Each row is one of 6 crystals that contain nitrogen, with its band gap, effective electron mass and effective hole mass as calculated with revPBE in Quantum ESPRESSO. For the structures, we used ones already relaxed with PBE, a separate method from the one used here.

```
crystal,structure,band gap (eV),electron mass (mₑ),hole mass (mₑ)
Y2ZrS2N2,P-6m2,0.9,0.687,0.270
ScAlN2,R-3m,0.8,0.383,0.487
Lu2ZrS2N2,P-6m2,1.0,0.550,0.272
ScInN2,R-3m,1.9,0.733,0.425
ScGaN2,R-3m,1.5,0.523,0.637
ZnSiN2,P3m1,0.7,0.222,0.613
```

On the whole, effective electron mass and band gap go up together, in the sense that crystals whose effective electron mass is larger mostly have a larger band gap. Take Y2ZrS2N2 and ScGaN2, though. The effective electron mass of Y2ZrS2N2 is larger, 0.687 mₑ to 0.523 mₑ, but its band gap, at 0.9 eV, is smaller than the 1.5 eV of ScGaN2. Here's one grouping: 3 crystals that contain scandium, with a mean band gap of 1.4 eV, and the others, with a mean of 0.9 eV.